Results for point defects in crystals that contain zinc: gap between filled and empty levels and maximum atomic spin moment

Below are 6 point defects in crystals that contain zinc with their gap between filled and empty levels and maximum atomic spin moment, each calculated with r2SCAN using GPAW.

```
crystal,crystal structure,defect,gap between filled and empty levels (eV),max. spin moment of an atom (μB)
ZnO,rock salt,"Cu-doped, cell of 32 atoms",0.828,0.642
ZnGeN2,Pna2_1,"V-doped, cell of 32 atoms",0.738,0.938
Mg5ZnO6,C2/m,10% Cu,0.548,0.645
MgZnO2,P-6m2,12.5% N,0.257,0.195
ZnS,zinc blende,"In-doped, cell of 32 atoms",0.000,0.189
Ba2ZnWO6,Fm-3m,"Ba vacancy, cell of 39 atoms",0.000,0.078
```

The maximum atomic spin moment and the gap between filled and empty levels tend to move in the same direction here, so crystals with a larger maximum atomic spin moment generally have a larger gap between filled and empty levels. Compare V-doped ZnGeN2 and Cu-doped ZnO. The maximum atomic spin moment is larger for V-doped ZnGeN2 (0.938 μB against 0.642 μB), but the gap between filled and empty levels of V-doped ZnGeN2 is smaller (0.738 eV against 0.828 eV), contrary to the trend.